What follows are calculated volume per atom and Fermi velocity for 14 crystals of two elements. I did the calculations in Quantum ESPRESSO 7.5 at the PBEsol level.

```
crystal,structure,volume per atom (Å³),mean Fermi velocity (×10⁵ m/s)
Li3La,Fm-3m,25.43,2.0
Mo2N,R-3m,11.72,4.1
BAs,rock salt,12.00,12.3
InAg,Fd-3m,20.26,11.0
Zr3Hf,Cu3Au type,22.06,4.6
PtH,rock salt,8.88,7.4
MgMn,CsCl type,16.38,3.8
CoCu2,fluorite,13.24,1.6
CuRu,P4/mmm,12.53,3.9
NbCd3,Cu3Au type,18.86,4.9
Hf2Pd,I4/mmm,18.79,4.9
MgAl2,CdI2 type,18.09,11.6
NbMo2,CdI2 type,16.39,6.0
Al2Mo,I4/mmm,15.06,3.1
```

Fermi velocity and volume per atom don't seem to be connected here in any obvious way. The volume per atom ranges from 8.88 Å³ for PtH up to 25.43 Å³ for Li3La.